Point defects in crystals that contain silicon: gap between filled and empty levels and maximum atomic spin moment

The following table contains the gap between filled and empty levels and maximum atomic spin moment of 12 point defects in crystals that contain silicon. None of the values are measured. They were obtained from calculations with HSE06 in VASP 6.6.1.

```
crystal   crystal structure                                      defect  gap between filled and empty levels (eV)  max. spin moment of an atom (μB)
BaSi2                  Pnma                  Au-doped, cell of 48 atoms                                     0.611                             0.076
Si3Sn3N8                 C2   N vacancy (site 1 of 4), cell of 27 atoms                                     0.829                             0.146
MgSiN2               Pna2_1                                    12.5% Se                                     1.131                             0.124
Si3N4                  P31c                  Mg-doped, cell of 28 atoms                                     1.159                             0.536
SiC             zinc blende                                      3.7% V                                     1.392                             1.009
SiN2                   Pa-3                  Se-doped, cell of 24 atoms                                     1.502                             0.312
Si5GeN8                 I-4  Si vacancy (site 1 of 2), cell of 27 atoms                                     1.538                             0.558
CdSiP2                I-42d                  Mn-doped, cell of 40 atoms                                     1.919                             4.408
SiO2                   C2/c                   H-doped, cell of 24 atoms                                     2.102                             0.218
ZnSiO3                  R3m                                     8.33% N                                     2.475                             0.588
Ni2SiO4              spinel                  Cu-doped, cell of 28 atoms                                     2.752                             1.715
Lu2Si2O7           P4_12_12                Si vacancy, cell of 43 atoms                                     3.146                             0.693
```

Crystals with a larger maximum atomic spin moment tend to have a larger gap between filled and empty levels as well, although the relation is not strict. The comparison of SiC with 3.7% V with H-doped SiO2 runs against this pattern. Although SiC with 3.7% V has a larger maximum atomic spin moment (1.009 μB versus 0.218 μB), its gap between filled and empty levels of 1.392 eV is smaller than that of H-doped SiO2 (2.102 eV).

Mn-doped CdSiP2 also departs from the tendency. Its maximum atomic spin moment of 4.408 μB is larger than the 0.693 μB of the Si vacancy in Lu2Si2O7, yet its gap between filled and empty levels, 1.919 eV, is smaller than that of the Si vacancy in Lu2Si2O7, which is 3.146 eV. Averaged over the 4 crystals that contain oxygen, the gap between filled and empty levels is 2.619 eV. For the remaining crystals the mean is 1.260 eV. The values of gap between filled and empty levels span the interval between Au-doped BaSi2, at 0.611 eV, and the Si vacancy in Lu2Si2O7, at 3.146 eV.